Computed band gap, volume per atom and formation energy in a set of crystals that contain phosphorus

This table holds calculated band gap, volume per atom and formation energy for 7 crystals that contain phosphorus. The method was PBE+D3, and the program CP2K 2026.2.

| crystal | structure | band gap (eV) | volume per atom (Å³) | formation energy (eV/atom) |
|---|---|---|---|---|
| Zn3AsP | P-6m2 | 0.00 | 19.985 | −0.125 |
| GaInAsP | Pmc2_1 | 0.33 | 24.685 | −0.318 |
| GaInBP3 | P3m1 | 0.18 | 19.212 | −0.068 |
| Cu3AsP | P-6m2 | 0.00 | 17.265 | 0.223 |
| In4SbAs2P | P-42m | 0.00 | 30.010 | −0.198 |
| Cu3BiP | P-6m2 | 0.00 | 19.883 | 0.324 |
| Al4Sb3P | Cm | 0.68 | 27.115 | −0.229 |

The largest volume per atom in the table is that of In4SbAs2P, at 30.010 Å³, and the smallest is that of Cu3AsP, at 17.265 Å³. As a tendency, the crystals whose volume per atom is larger show a lower formation energy. Compared with GaInAsP, In4SbAs2P has a larger volume per atom, 30.010 Å³ against 24.685 Å³. Its formation energy, however, is higher: −0.198 eV/atom against −0.318 eV/atom.